Table of density of states near the Fermi level and work function for films with (100) faces

The density of states near the Fermi level and work function given here for 15 films with (100) faces are results of r2SCAN calculations run in VASP. Structure relaxation had been done separately with PBEsol.

| crystal | crystal structure | film | DOS within 0.2 eV of the Fermi level (states/eV per atom) | work function (eV) |
|---|---|---|---|---|
| RhRu(100) | C2 | 5.7 Å | 1.239 | 4.734 |
| Na2MgAlSi2(100) | – | 8 Å, Mg at the surface | 0.501 | 3.777 |
| InAgSe2(100) | P4/nmm | 5.9 Å | 0.556 | 4.868 |
| PdPtSi(100) | I-4m2 | 8.1 Å | 0.391 | 5.040 |
| BaAl4(100) | I4/mmm | 9.0 Å | 0.433 | 3.499 |
| NiSi(100) | Pmmn | 5.9 Å | 0.340 | 4.968 |
| Ti2SiGe(100) | – | 7 Å, Ti at the surface | 0.612 | 3.936 |
| NbSiAs(100) | P4/nmm | 8.7 Å | 0.427 | 4.572 |
| AlIn2Sb2N(100) | I-4m2 | 4.1 Å | 0.180 | 4.394 |
| KNi2Se2(100) | I4/mmm | 7.7 Å | 0.965 | 3.889 |
| FeNi3(100) | Pmmn | 4.0 Å | 0.950 | 4.896 |
| HfWO4(100) | Cmmm | 13.5 Å | 0.304 | 4.653 |
| Nb3WC2(100) | – | 11 Å, W at the surface | 0.564 | 4.108 |
| Sr2CdPt2(100) | Immm | 9.1 Å | 0.446 | 2.946 |
| Ni2SiGe(100) | P2_1 | 4.6 Å | 0.383 | 4.673 |

Of all entries, RhRu(100) has the highest density of states near the Fermi level (1.239 states/eV per atom) and AlIn2Sb2N(100) the lowest density of states near the Fermi level (0.180 states/eV per atom). Sorting by the work function gives no clear order in the density of states near the Fermi level. Although RhRu(100) and Ni2SiGe(100) are close in work function (4.734 eV against 4.673 eV), their densities of states near the Fermi level are 1.239 states/eV per atom and 0.383 states/eV per atom.